## Calculated band gaps of crystals of 5 elements

We compute the band gaps of 9 crystals of 5 elements with r2SCAN0, using VASP 6.6.1, and collect the results in the table below. We relax all crystal structures with PBEsol before these calculations. The mean atomic mass column reflects the composition only and is not a result of the calculations. The results do not establish that every crystal here can be made, and some are known only from calculations.

| crystal | structure | band gap (eV) | mean atomic mass (u) |
|---|---|---|---|
| NaSrLiGeS4 | I-4 | 4.55 | 40 |
| Y2Sc2AlInN6 | P2/m | 2.86 | 41 |
| MgCdGeSnO6 | R3 | 4.87 | 42 |
| BaSrZrTiO6 | F-43m | 5.05 | 46 |
| Rb2Ti2Cu2PN3 | Fmm2 | 2.15 | 47 |
| BaSrScTaO6 | P4/nmm | 5.82 | 55 |
| BaSrScTaO6 | F-43m | 5.83 | 55 |
| AgAuHg2Te2I2 | Pmc2_1 | 2.22 | 152 |
| AgAu3Hg4Te4I4 | Pm | 2.01 | 157 |

Across the table, the band gap gives no clear indication of the mean atomic mass. For the 4 entries that contain oxygen, the average band gap comes to 5.39 eV, while the remaining entries average 2.76 eV. BaSrScTaO6 (F-43m) has the largest band gap in the table (5.83 eV), and AgAu3Hg4Te4I4 has the smallest band gap (2.01 eV).